The following table collects maximum gap near the Fermi level and maximum atomic spin moment for 9 point defects in crystals that contain lanthanum. These are calculated values, obtained with PBE using CP2K 2026.2. Before these calculations, the structures had been relaxed with another method, r2SCAN.

| crystal | crystal structure | defect | max. gap near the Fermi level (eV) | max. spin moment of an atom (μB) |
|---|---|---|---|---|
| LaYGeO5 | Pc | H interstitial, cell of 33 atoms | 2.383 | 0.496 |
| LaYAl2O6 | R32 | Zr-doped, cell of 40 atoms | 3.899 | 0.926 |
| LaYNb2O8 | C2 | Nb vacancy (site 2 of 2), cell of 23 atoms | 2.436 | 0.398 |
| LaCuSeO | P4/nmm | Cu-on-Se antisite, cell of 32 atoms | 0.784 | 0.183 |
| LaNbO4 | I4_1/a | Ca-doped, cell of 24 atoms | 4.158 | 0.106 |
| LaAlO3 | I4/mcm | Al vacancy, cell of 39 atoms | 3.356 | 0.260 |
| LaCl3 | P6_3/m | Cl vacancy, cell of 23 atoms | 3.619 | 0.378 |
| LaYTa2O8 | C2 | Ta vacancy (site 1 of 2), cell of 23 atoms | 2.998 | 0.398 |
| LaYP2O8 | I-4m2 | P vacancy (site 1 of 2), cell of 35 atoms | 2.540 | 0.378 |

Knowing the maximum gap near the Fermi level of a crystal here tells us little about its maximum atomic spin moment. The maximum gap near the Fermi level of Ca-doped LaNbO4, 4.158 eV, is the largest in the table, while that of the Cu-on-Se antisite in LaCuSeO, 0.784 eV, is the smallest.